**Calculated transverse speed of sound, elastic constant C12 and density for crystals of space group I-4**

For 11 crystals of space group I-4, the transverse speed of sound, elastic constant C12 and density given below were calculated with SevenNet-l3i5 using SevenNet 0.13.0.

| crystal | transverse speed of sound (km/s) | C12 (GPa) | density (g/cm³) |
|---|---|---|---|
| MgCdPb2Sb4 | 1.1 | 25.4 | 5.59 |
| LiGa2CuSe4 | 2.0 | 34.8 | 4.71 |
| MgBePb2As4 | 1.4 | 42.0 | 5.76 |
| Cu2HgSnSe4 | 1.6 | 46.7 | 6.20 |
| SrCaWMoO8 | 2.3 | 50.9 | 5.12 |
| MgCdPb2N4 | 2.1 | 88.2 | 7.60 |
| SiGePb2O8 | 1.9 | 138.3 | 7.69 |
| YNbGe2O8 | 3.4 | 157.6 | 5.72 |
| ZrHfGe2O8 | 3.5 | 169.1 | 7.02 |
| ZrHfTiGeO8 | 2.5 | 181.9 | 6.62 |
| W2SiGeO8 | 2.9 | 231.6 | 8.04 |

The elastic constant C12 and the density tend to rise together: a higher elastic constant C12 usually means a higher density. The tendency does not hold for ZrHfTiGeO8 and SiGePb2O8. Although ZrHfTiGeO8 has the higher elastic constant C12, 181.9 GPa compared with 138.3 GPa, its density of 6.62 g/cm³ is lower than the 7.69 g/cm³ of SiGePb2O8. A mean density of 7.02 g/cm³ holds for the 5 crystals that contain germanium, against 5.83 g/cm³ for the rest.